For 6 crystals that contain tantalum, we calculated the maximum atomic spin moment and Fermi velocity with LDA, using SIESTA. The results are collected in the following table. The structures used here come from an earlier relaxation with PBEsol. The mean atomic mass in the table is not a calculated result. It follows directly from the formula.

```
crystal            max. spin moment of an atom (μB)  mean Fermi velocity (×10⁵ m/s)  mean atomic mass (u)
TaCoNiRu (F-43m)                               1.46                             1.7                 99.91
TiTaCoRu (P4mm)                                0.00                             3.0                 97.20
TaMn2Al (Heusler)                              1.12                             2.3                 79.45
TaAl2Co (I4/mmm)                               0.09                             2.6                 73.46
TaCrN2 (Cm)                                    1.54                             3.1                 65.24
TaCrN2 (R-3m)                                  1.77                             5.4                 65.24
```

Looking at the Fermi velocity column, the values range from 1.7 ×10⁵ m/s for TaCoNiRu up to 5.4 ×10⁵ m/s for TaCrN2 (R-3m). In most cases, the crystal with the higher Fermi velocity has the lower mean atomic mass. An exception: TiTaCoRu has a Fermi velocity of 3.0 ×10⁵ m/s and TaMn2Al one of 2.3 ×10⁵ m/s, so the Fermi velocity of TiTaCoRu is higher. Even so, the mean atomic mass of TiTaCoRu (97.20 u) is higher than that of TaMn2Al (79.45 u). If you take only the 3 crystals that contain cobalt, the mean Fermi velocity is 2.4 ×10⁵ m/s, compared with 3.6 ×10⁵ m/s for the rest.